### Results for crystals of space group Pnma: minimum direct gap, density and volume per atom

Below are the minimum direct gap, density and volume per atom of 9 crystals of space group Pnma, all calculated with PBEsol in Quantum ESPRESSO.

```json
[
  {"crystal": "Ba2SiO4", "minimum direct gap (eV)": 4.85, "density (g/cm³)": 5.519, "volume per atom (Å³)": 15.76},
  {"crystal": "CsSrBr3", "minimum direct gap (eV)": 4.62, "density (g/cm³)": 3.878, "volume per atom (Å³)": 39.41},
  {"crystal": "Ca2SiO4", "minimum direct gap (eV)": 4.41, "density (g/cm³)": 3.007, "volume per atom (Å³)": 13.59},
  {"crystal": "PbHBrO", "minimum direct gap (eV)": 3.08, "density (g/cm³)": 6.828, "volume per atom (Å³)": 18.49},
  {"crystal": "Sc2SnO5", "minimum direct gap (eV)": 3.03, "density (g/cm³)": 4.035, "volume per atom (Å³)": 14.85},
  {"crystal": "K2SnO3", "minimum direct gap (eV)": 2.31, "density (g/cm³)": 3.918, "volume per atom (Å³)": 17.30},
  {"crystal": "ZrGeO3", "minimum direct gap (eV)": 2.17, "density (g/cm³)": 5.653, "volume per atom (Å³)": 12.45},
  {"crystal": "BiSeCl", "minimum direct gap (eV)": 1.61, "density (g/cm³)": 5.711, "volume per atom (Å³)": 31.34},
  {"crystal": "Ca3AsN", "minimum direct gap (eV)": 0.80, "density (g/cm³)": 3.331, "volume per atom (Å³)": 20.85}
]
```

The volume per atom and the minimum direct gap don't seem to be related in any clear way here. Of all the crystals here, CsSrBr3 has the largest volume per atom (39.41 Å³) and ZrGeO3 the smallest (12.45 Å³). Averaged over the 6 crystals that contain oxygen, the volume per atom comes to 15.41 Å³. For the rest it is 30.53 Å³.